## Computed mean nearest-neighbour distance and surface energy for films that contain silver

Here you'll find 17 films that contain silver. For each, the mean nearest-neighbour distance and surface energy were calculated with PET-MAD-S 1.6 in UPET.

| crystal | crystal structure | film | mean nearest-neighbour distance (Å) | surface energy (J/m²) |
|---|---|---|---|---|
| AgSe(110) | zinc blende | 6.2 Å | 2.53 | 0.34 |
| AgAu(11-20) | WC type | 5.7 Å | 2.75 | 1.02 |
| TiTaAl3Ag(010) | Amm2 | 8.0 Å | 2.74 | 1.95 |
| AgPt3(111) | Cu3Au type | 6.8 Å | 2.77 | 1.46 |
| Ag2S(100) | P4_32_12 | 8.9 Å | 2.45 | 0.33 |
| TlAgSe(010) | Pnma | 6.9 Å | 2.71 | 0.29 |
| Ba2Ag2BiP(11-20) | P-6m2 | 7.1 Å | 2.82 | 0.69 |
| AgInTe2(110) | I-42d | 7.0 Å | 2.75 | 0.28 |
| Ag2HgSiTe4(100) | I-42m | 12.6 Å | 2.61 | 0.36 |
| Ag2PdSn(100) | Pmn2_1 | 4.7 Å | 2.78 | 0.82 |
| InAgAu3(11-20) | P3m1 | 6.9 Å | 2.76 | 0.78 |
| Al2CuAg(100) | Imm2 | 8.7 Å | 2.59 | 1.17 |
| LiAgF2(10-10) | R-3m | 4.3 Å | 1.90 | 0.79 |
| ZrAg(110) | P4/nmm | 9.7 Å | 2.88 | 1.67 |
| CoAgO2(11-20) | P6_3/mmc | 5.7 Å | 1.90 | 1.69 |
| BaAg2SnSe4(010) | I222 | 7.7 Å | 2.64 | 0.24 |
| LiAg(10-10) | NiAs type | 10.2 Å | 2.71 | 0.75 |

In this table, the surface energy and the mean nearest-neighbour distance don't seem to be related in any clear way. Among these, TiTaAl3Ag(010) has the highest surface energy (1.95 J/m²) and BaAg2SnSe4(010) has the lowest surface energy (0.24 J/m²).